# Computed values of formation energy and mean nearest-neighbour distance for crystals that contain niobium

The table below lists the formation energy and mean nearest-neighbour distance of 8 crystals that contain niobium, as calculated with PET-OMat-S in UPET 0.3.1. The column for mean atomic mass follows from the formula of each crystal and does not depend on the calculations.

| crystal | formation energy (eV/atom) | mean atomic mass (u) | mean nearest-neighbour distance (Å) |
|---|---|---|---|
| Ta3NbP4 (Pmm2) | -0.94 | 94.96 | 2.5433 |
| NbVCrN3 (P-62m) | -0.85 | 39.64 | 1.9437 |
| TaNb3As2N2 (Cm) | -0.65 | 79.69 | 2.3634 |
| Nb3Co3Si2GeSn (Pm) | -0.30 | 70.30 | 2.3960 |
| NbRe (Cmmm) | -0.15 | 139.56 | 2.7684 |
| NbW7 (C2/m) | -0.03 | 172.47 | 2.7639 |
| HfNbSi2C4 (P3m1) | 0.05 | 46.95 | 1.9688 |
| NbAs2 (Pa-3) | 0.16 | 80.92 | 2.5758 |

As a rule, those crystals whose mean atomic mass is higher also have a mean nearest-neighbour distance that is larger. Not every crystal fits. Ta3NbP4 has a higher mean atomic mass than NbAs2 (94.96 u against 80.92 u), but a smaller mean nearest-neighbour distance (2.5433 Å against 2.5758 Å).